Computed mean nearest-neighbour distance and surface energy in films with (100) faces

Here we consider 15 films with (100) faces and report their mean nearest-neighbour distance and surface energy, which were calculated at the MACE-MPA-0 level with MACE.

| crystal | crystal structure | film | mean nearest-neighbour distance (Å) | surface energy (J/m²) |
|---|---|---|---|---|
| AlGaO3(100) | C2/m | 5.9 Å | 1.853 | 0.6 |
| ZrSiSe(100) | P4/nmm | 9.0 Å | 2.655 | 1.4 |
| NbWSi4(100) | C2/m | 8.0 Å | 2.574 | 2.0 |
| Al2CoNi(100) | P2_1 | 4.6 Å | 2.380 | 1.9 |
| TaMo2(100) | Fmmm | 9.5 Å | 2.670 | 3.4 |
| MgNb2S4(100) | Pnnm | 11.5 Å | 2.465 | 1.2 |
| FeAsSe(100) | P2_1/c | 10.7 Å | 2.306 | 1.0 |
| Zr2Ti2NbN5(100) | C2/m | 4.5 Å | 2.041 | 2.5 |
| GeO2(100) | rutile | 11.2 Å | 1.878 | 0.9 |
| Sc2GeTe4(100) | I-4m2 | 8.9 Å | 2.826 | 0.2 |
| NiPtSiGe(100) | Pmn2_1 | 5.3 Å | 2.355 | 1.4 |
| In5AsP4(100) | Imm2 | 8.5 Å | 2.549 | 0.5 |
| TiIrO4(100) | Cmmm | 12.8 Å | 1.957 | 1.0 |
| Cu2Pt(100) | I4/mmm | 6.9 Å | 2.521 | 1.7 |
| TiSnO4(100) | Pmn2_1 | 7.7 Å | 1.931 | 1.5 |

In terms of surface energy, the table spans from Sc2GeTe4(100), at 0.2 J/m², up to TaMo2(100), at 3.4 J/m². There is no evident connection here between the surface energy and the mean nearest-neighbour distance. The mean surface energy is 0.8 J/m² among the 3 crystals that contain germanium and 1.6 J/m² among the remaining ones.